Crystals of two elements: calculated density, Fermi velocity, volume per atom and density of states near the Fermi level

For 11 crystals of two elements, we calculated the density, Fermi velocity, volume per atom and density of states near the Fermi level with PBEsol+SOC, using the unnamed code, and collect the results in the following table.

| crystal | structure | density (g/cm³) | mean Fermi velocity (×10⁵ m/s) | volume per atom (Å³) | DOS within 0.2 eV of the Fermi level (states/eV per atom) |
|---|---|---|---|---|---|
| SiGe | I-4m2 | 5.03 | 13.206 | 16.64 | 0.359 |
| GeSn | I-4m2 | 7.03 | 12.342 | 22.60 | 0.426 |
| InGe | I-4m2 | 7.05 | 10.519 | 22.08 | 0.487 |
| ZnTe | rock salt | 7.06 | 6.063 | 22.70 | 0.522 |
| LaHg | CsCl type | 10.05 | 3.272 | 28.05 | 1.361 |
| ThP | CsCl type | 10.13 | 5.049 | 21.56 | 0.747 |
| HgTe | rock salt | 10.13 | 8.260 | 26.90 | 0.545 |
| ThSb | CsCl type | 10.65 | 3.789 | 27.58 | 1.000 |
| TlBi | CsCl type | 11.38 | 8.365 | 30.15 | 0.625 |
| AuSn | NiAs type | 11.73 | 10.929 | 22.34 | 0.336 |
| ThBi | CsCl type | 12.54 | 3.369 | 29.20 | 1.136 |

In most cases, a higher Fermi velocity goes together with a lower density of states near the Fermi level. TlBi is an exception to this trend: its Fermi velocity is higher than that of ZnTe (8.365 ×10⁵ m/s against 6.063 ×10⁵ m/s), yet its density of states near the Fermi level is higher (0.625 states/eV per atom against 0.522 states/eV per atom). For the 3 crystals that contain germanium, the mean Fermi velocity comes to 12.022 ×10⁵ m/s. The other crystals give a mean of 6.137 ×10⁵ m/s. The Fermi velocity is highest for SiGe (13.206 ×10⁵ m/s) and lowest for LaHg (3.272 ×10⁵ m/s).